What follows is a table of 12 crystals that contain lead with their density, volume per atom and band gap. None of the values is measured. All were calculated at the PBEsol level using the unnamed code.

```
crystal,density (g/cm³),volume per atom (Å³),band gap (eV)
TlPbI3 (Cmcm),6.6,39.641,2.0
GeSnPb3 (Cm),7.5,36.094,0.0
CdPb6Se7 (R-3m),8.2,27.442,0.2
ZnPb6Se7 (R-3m),8.2,26.808,0.0
CrHgPb2S4 (P4/mmm),6.3,26.321,0.0
LaNbPb2S5O (Pmm2),5.4,25.235,0.8
Sn3PbSeS3 (Pm-3m),6.2,24.861,0.0
ZnAu2Sn2Pb (R3m),10.6,23.697,0.0
Ce2SnPbO6 (R3),7.1,16.325,1.3
Si5Ge2PbC4 (P3m1),5.0,15.007,0.0
HfTiPb2O6 (Pmm2),9.1,13.406,2.3
Ba2SrTi4PbO12 (I4/mmm),6.5,12.213,1.9
```

The largest volume per atom in the table belongs to TlPbI3, at 39.641 Å³, and the smallest to Ba2SrTi4PbO12, at 12.213 Å³. Between the band gap and the volume per atom there is no clear relation in this table.